**Results for crystals with the cubic perovskite structure: band gaps**

In the table, calculated values of the band gaps are given for 16 crystals with the cubic perovskite structure. The calculations were performed with VASP at the HSE06 level. The geometries used were obtained from a preceding relaxation with r2SCAN. Unlike the other quantities, the mean atomic mass follows from the composition alone and was not obtained from the calculations.

```
crystal  band gap (eV)  mean atomic mass (u)
KTaSe3            0.00                 91.39
KPdF3             0.00                 40.50
BaTiS3            0.35                 56.28
CsCdI3            0.57                125.20
BaZrSe3           0.66                 93.09
AgNbO3            2.62                 49.75
CsTaO3            3.02                 72.37
MgTiO3            3.09                 24.03
CsCdCl3           3.13                 70.33
BaTiO3            3.19                 46.64
SrTiO3            3.30                 36.70
CaTiO3            3.37                 27.19
SrSiO3            4.64                 32.74
KZnF3             6.26                 32.29
RbCaF3            8.65                 36.51
BaLiF3            8.79                 40.25
```

The series MgTiO3 3.09 eV, CaTiO3 3.37 eV, SrTiO3 3.30 eV, BaTiO3 3.19 eV, where one element is successively replaced by the one below it in the same group, shows no steady trend in the band gap. A larger band gap is, in most cases, accompanied by a lower mean atomic mass. Not every pair fits. For BaLiF3 the band gap is 8.79 eV and the mean atomic mass is 40.25 u. For MgTiO3 they are 3.09 eV and 24.03 u. The mean atomic mass of BaLiF3 is higher, although its band gap is larger.